## Crystals of space group R-3m: formation energy and shear modulus

This entry collects calculated values of the formation energy and shear modulus for 10 crystals of space group R-3m. All calculations were carried out in UPET at the PET-OMat-S level.

| crystal | formation energy (eV/atom) | shear modulus (GPa) |
|---|---|---|
| VAlC2 | -0.0241 | 157.90 |
| Hf7CN6 | -1.7099 | 144.06 |
| AlCoNi2 | -0.1269 | 73.88 |
| Mn6GaInC2 | -0.1144 | 67.15 |
| Ti2Fe4SnC | 0.1512 | 55.19 |
| Ta6V7 | -0.0818 | 52.70 |
| CoNiSi2Ge2 | -0.2777 | 39.92 |
| In2SeN | 0.0752 | 37.68 |
| GePb4Te5 | -0.3343 | 19.88 |
| CdPbTe2 | -0.3464 | 14.95 |

Within this table, the shear modulus and the formation energy show no clear relation to each other. The 4 crystals that contain carbon have a mean shear modulus of 106.08 GPa, against 39.84 GPa for the remaining entries. With 157.90 GPa, VAlC2 shows the highest shear modulus of the set, while CdPbTe2, with 14.95 GPa, shows the lowest.